## Aluminium vacancies in crystals that contain phosphorus: outward shift of the neighbours and maximum shift of a host atom

For 10 aluminium vacancies in crystals that contain phosphorus, the outward shift of the neighbours and maximum shift of a host atom were calculated with GFN1-xTB. The calculations were run in tblite, and the results are collected in the table.

| crystal | crystal structure | defect | mean outward shift of neighbours (Å) | max. shift of a host atom (Å) |
|---|---|---|---|---|
| AlInP2 | Pmc2_1 | Al vacancy, cell of 31 atoms | 0.020 | 0.08 |
| Al2InP3 | Imm2 | Al vacancy, cell of 29 atoms | 0.042 | 0.10 |
| Al4Ga2As3P3 | Pm | Al vacancy (site 2 of 4), cell of 23 atoms | -0.066 | 0.14 |
| Al3AsP2 | Imm2 | Al vacancy (next to 2 As and 2 P), cell of 29 atoms | -0.095 | 0.17 |
| Al2AsP | R3m | Al vacancy (next to 1 As and 3 P), cell of 51 atoms | -0.111 | 0.27 |
| AlB3As2P2 | R3m | Al vacancy, cell of 31 atoms | -0.346 | 0.45 |
| AlP | Pa-3 | Al vacancy, cell of 31 atoms | 0.170 | 0.59 |
| Al3GaSbAs2P | Amm2 | Al vacancy (next to 2 As, 1 P and 1 Sb), cell of 31 atoms | -0.231 | 0.82 |
| Al2In3AsP4 | R3m | Al vacancy (site 1 of 2), cell of 29 atoms | -0.671 | 2.08 |
| Al3In2P5 | R3m | Al vacancy (site 1 of 3), cell of 29 atoms | -0.673 | 2.19 |

The largest maximum shift of a host atom in the table is found for the Al vacancy in Al3In2P5 (2.19 Å), the smallest for the Al vacancy in AlInP2 (0.08 Å). In general, the maximum shift of a host atom is smaller where the outward shift of the neighbours is larger.

This does not hold for every pair. The Al vacancy in AlP has a larger outward shift of the neighbours than the Al vacancy in Al4Ga2As3P3 (0.170 Å against -0.066 Å), but a larger maximum shift of a host atom (0.59 Å against 0.14 Å). The mean maximum shift of a host atom is 1.11 Å for the 4 crystals that contain indium and 0.41 Å for all others.